I computed the band gaps for 8 crystals that contain mercury with B3PW91, using PySCF 2.15.1, and collect the results in the following table. The geometries come from a prior relaxation with PBEsol. The mean atomic mass is not a result of my calculations. It follows directly from the formula.

```
crystal     structure  mean atomic mass (u)  band gap (eV)
HgZnTe2          P3m1                   130            1.0
Cd3HgS4          P3m1                    83            1.7
Cd3HgSe4         P3m1                   107            1.2
Cd3HgTe4         P3m1                   131            1.3
Hg2TeSe          P3m1                   152            0.0
HgSe      zinc blende                   140            0.0
ZnHgSe2          P3m1                   106            0.9
CdHgS2           P3m1                    94            1.4
```

In the series Cd3HgS4 1.7 eV, Cd3HgSe4 1.2 eV, Cd3HgTe4 1.3 eV, one element moves down its group, but the band gap does not change in one direction. In most cases, the crystal with the higher mean atomic mass has the smaller band gap. Not every pair follows this. For Cd3HgTe4 the mean atomic mass is 131 u and for ZnHgSe2 it is 106 u, so Cd3HgTe4 has the higher mean atomic mass, yet the band gap of Cd3HgTe4, 1.3 eV, is larger than that of ZnHgSe2, 0.9 eV. Split into two groups, the table gives a mean band gap of 1.4 eV for the 4 crystals that contain cadmium and 0.5 eV for all others.